In the table, 10 point defects in crystals that contain oxygen are listed together with their distance to the site's neighbours and gap between filled and empty levels, obtained from r2SCAN+D3(BJ)-ATM calculations performed in the unnamed code.

| crystal | crystal structure | defect | mean distance to neighbours (Å) | gap between filled and empty levels (eV) |
|---|---|---|---|---|
| Ta2O5 | C2/c | Ag-doped, cell of 28 atoms | 2.006 | 0.7 |
| HfO2 | Pbca | 6.25% Zr | 2.154 | 4.5 |
| SnO2 | rutile | 12.5% Pd | 2.013 | 1.4 |
| TiO2 | I4_1/amd | Ge-doped, cell of 54 atoms | 1.894 | 2.6 |
| MgZn2O3 | Pmm2 | 6.25% Ag | 2.204 | 0.0 |
| ScVO4 | I4_1/a | Ag-doped, cell of 24 atoms | 1.963 | 1.1 |
| SrSiO3 | cubic perovskite | Ag-doped, cell of 40 atoms | 2.588 | 0.0 |
| ZnAg2SiO4 | Pc | Ga-doped, cell of 32 atoms | 1.839 | 0.0 |
| Mg2GeO4 | spinel | In-doped, cell of 56 atoms | 2.031 | 0.0 |
| Zn3CdO4 | P3m1 | 4.17% Al | 1.804 | 0.0 |

A mean gap between filled and empty levels of 0.0 eV is obtained for the 3 crystals that contain zinc, compared with 1.5 eV for the others. Within this set, the distance to the site's neighbours cannot be inferred from the gap between filled and empty levels in any clear way.